# Calculated surface energy and work function for films with (100) faces that contain antimony

For 12 films with (100) faces that contain antimony, the surface energy and work function were computed at the PBEsol level with GPAW 26.7.0. The values are given in the table.

| crystal | crystal structure | film | surface energy (J/m²) | work function (eV) |
|---|---|---|---|---|
| SbSe3(100) | P4/mmm | 5.8 Å | 0.3 | 5.419 |
| CoSbS(100) | Pmn2_1 | 8.9 Å | 1.3 | 4.841 |
| BeAuSb(100) | P6_3mc | 8.7 Å | 0.8 | 4.648 |
| GaPd2Sb(100) | Pmn2_1 | 5.6 Å | 1.2 | 4.620 |
| GaIn2Sb3(100) | I-4m2 | 6.8 Å | 0.5 | 4.608 |
| InNi2Sb(100) | Pmn2_1 | 3.8 Å | 1.1 | 4.341 |
| Ga5Sb4As(100) | I-4 | 4.8 Å | 0.8 | 4.332 |
| CuSbS2(100) | Pmn2_1 | 5.8 Å | 0.3 | 4.292 |
| AuSn2Sb2(100) | Aea2 | 6.6 Å | 0.4 | 4.285 |
| Mn2Sb(100) | P4/nmm | 9.7 Å | 1.6 | 4.283 |
| SnSb(100) | Pmna | 12.0 Å | 0.4 | 4.167 |
| CeAuSb2(100) | P4/nmm | 8.8 Å | 1.0 | 3.982 |

The extremes of the work function were 5.419 eV for SbSe3(100) and 3.982 eV for CeAuSb2(100). We found no systematic connection between the surface energy and the work function here.